# Crystals of space group R-3m that contain selenium: lattice parameter a and density

We calculated the lattice parameter a and density of 7 crystals of space group R-3m that contain selenium with rVV10, using VASP. The table collects the results. The mean atomic mass is read off the formula. It is not an output of the calculations.

| crystal | a (Å) | mean atomic mass (u) | density (g/cm³) |
|---|---|---|---|
| Sb2TeSe2 | 4.231 | 105.8 | 5.8 |
| GeSnSe2 | 4.196 | 87.3 | 5.5 |
| MgSc2Se4 | 4.188 | 61.4 | 3.6 |
| GeSb2Se4 | 4.103 | 90.3 | 5.7 |
| MgGa2Se4 | 3.971 | 68.5 | 4.5 |
| MgAl2Se4 | 3.940 | 56.3 | 3.8 |
| HfSe2 | 3.801 | 112.1 | 7.0 |

No clear link between the mean atomic mass and the lattice parameter a shows up in these rows. The lattice parameter a ranges from 3.801 Å for HfSe2 up to 4.231 Å for Sb2TeSe2.